Below are lattice parameter a, density and minimum direct gap of 7 crystals of space group P-3c1. None of the values is measured. They were computed in VASP 6.6.1 with PBE. The mean atomic mass column needs no calculation. The formula alone fixes it.

| crystal | mean atomic mass (u) | a (Å) | density (g/cm³) | minimum direct gap (eV) |
|---|---|---|---|---|
| CaIn2Si2O8 | 34.9 | 5.39 | 3.8 | 2.73 |
| BaSc2Si2O8 | 31.6 | 5.56 | 3.1 | 4.61 |
| Sc2CdSi2O8 | 29.7 | 5.38 | 3.4 | 3.76 |
| CaGa2Si2O8 | 28.0 | 5.22 | 3.4 | 3.84 |
| CaSc2Si2O8 | 24.2 | 5.38 | 2.7 | 4.77 |
| MgSc2Si2O8 | 23.0 | 5.23 | 2.9 | 4.87 |
| CaAl2Si2O8 | 21.4 | 5.16 | 2.7 | 4.73 |

BaSc2Si2O8 has the largest lattice parameter a in the table: 5.56 Å. CaAl2Si2O8 has the smallest: 5.16 Å. The lattice parameter a and the mean atomic mass tend to rise together. Crystals with a larger lattice parameter a mostly have a higher mean atomic mass. Not every pair fits. For BaSc2Si2O8, the lattice parameter a is 5.56 Å, larger than the 5.39 Å of CaIn2Si2O8. Its mean atomic mass of 31.6 u is lower than the 34.9 u of CaIn2Si2O8. Down one group: CaAl2Si2O8 5.16 Å, CaGa2Si2O8 5.22 Å, CaIn2Si2O8 5.39 Å. The lattice parameter a rises at each step. Split the table by whether the crystals contain scandium. The 4 that do average 5.39 Å in lattice parameter a. The rest average 5.26 Å.